**Calculated effective electron mass, bulk modulus, Poisson's ratio and minimum direct gap of crystals of space group Imm2 that contain oxygen**

Listed below are the effective electron mass, bulk modulus, Poisson's ratio and minimum direct gap of 7 crystals of space group Imm2 that contain oxygen. All values were calculated with PBEsol in the unnamed code.

```
crystal	electron mass (mₑ)	bulk modulus (GPa)	Poisson's ratio	minimum direct gap (eV)
CsRbO2	0.598	26.20	0.41	1.80
Mg2Zn2CdO5	0.215	125.56	0.37	0.85
ZnSiO3	0.334	212.83	0.31	2.54
SiGeSnPbO8	0.166	206.27	0.31	0.48
SrHf2PbO6	0.481	165.18	0.29	3.58
LuYAl2O6	0.777	200.04	0.28	4.49
TiSiGeSnO8	1.412	232.23	0.28	1.95
```

As a tendency, a lower Poisson's ratio is found together with a higher bulk modulus. ZnSiO3 runs against this tendency: its bulk modulus is higher than that of LuYAl2O6 (212.83 GPa vs. 200.04 GPa), but its Poisson's ratio is higher (0.31 vs. 0.28).